I calculated the elastic constant C13 and maximum zone-centre phonon frequency without LO shift of 13 crystals that contain cobalt with MEAM in LAMMPS, and the results are in the table below.

| crystal | structure | C13 (GPa) | max. phonon at Γ, no LO shift (cm⁻¹) |
|---|---|---|---|
| MnCo3 | P4/mmm | 177.4 | 248 |
| CoPt | WC type | 175.3 | 213 |
| Mn2FeCo9 | P4/mmm | 161.3 | 275 |
| CrCo3 | R-3m | 154.7 | 249 |
| MnFe6Co | P4/mmm | 151.3 | 285 |
| FeCo8Ni3 | P-31m | 140.6 | 309 |
| Co7Ni2 | P-31m | 137.9 | 300 |
| Co5Cu | P-6m2 | 130.8 | 267 |
| Fe4Co3 | R3 | 130.5 | 334 |
| Co5Cu | P-3m1 | 130.1 | 266 |
| Fe2CoNi | P-6m2 | 127.0 | 298 |
| MnCoNi2 | R3m | 92.7 | 311 |
| Al3Co | P-6m2 | 81.6 | 313 |

Looking down the columns, the crystals with the higher elastic constant C13 usually have the lower maximum zone-centre phonon frequency without LO shift. FeCo8Ni3 and Co5Cu (P-3m1) go against this. The elastic constant C13 of FeCo8Ni3 is higher (140.6 GPa against 130.1 GPa), but its maximum zone-centre phonon frequency without LO shift is higher than that of Co5Cu (P-3m1) (309 cm⁻¹ against 266 cm⁻¹). The same happens with MnFe6Co and Co5Cu (P-6m2). Although MnFe6Co has a higher elastic constant C13 than Co5Cu (P-6m2) (151.3 GPa versus 130.8 GPa), it has a maximum zone-centre phonon frequency without LO shift of 285 cm⁻¹, which is higher than the 267 cm⁻¹ found for Co5Cu (P-6m2).